## Volume per atom and lattice parameter b across crystals of space group Cmm2 that contain iridium

We calculated the volume per atom and lattice parameter b for 15 crystals of space group Cmm2 that contain iridium, using PBEsol in VASP 6.6.1, and collected the results in the table that follows. The mean atomic mass isn't a result of the calculations. It follows directly from the formula.

```
crystal     mean atomic mass (u)  volume per atom (Å³)  b (Å)
VIr2RuO8                    55.4                  10.3  6.351
Ir2RuWO8                    66.4                  10.8  6.520
TaIr2RuO8                   66.2                  10.9  6.556
NbIr2RuO8                   58.9                  10.9  6.563
TaVIr2O8                    62.0                  10.7  6.684
NbVIr2O8                    54.7                  10.7  6.686
TiIr2WO8                    62.0                  10.8  6.737
Co5Ir3                     108.9                  11.8  7.202
Ni5Ir3                     108.8                  11.9  7.245
Cu5Ir3                     111.8                  12.6  7.515
Al5Cu4Ir3                   80.5                  13.6  8.095
ZrCo5IrGe6                  78.0                  13.3  8.895
NaYCu5Ir5                  115.9                  15.5  8.948
NaYAu5Ir5                  171.5                  18.3  9.306
NaYAg5Ir5                  134.4                  18.3  9.349
```

If you run down the column, NaYAg5Ir5 has the largest lattice parameter b at 9.349 Å, and VIr2RuO8 has the smallest at 6.351 Å. Looking across the table, a larger lattice parameter b tends to come with a larger volume per atom. The tendency does not hold for every pair. NbVIr2O8 has the larger lattice parameter b (6.686 Å against 6.556 Å for TaIr2RuO8), yet its volume per atom of 10.7 Å³ is smaller than that of TaIr2RuO8, at 10.9 Å³. Take NaYCu5Ir5 8.948 Å, NaYAg5Ir5 9.349 Å, NaYAu5Ir5 9.306 Å: only one element changes, down its group, but the lattice parameter b neither climbs nor drops all the way through.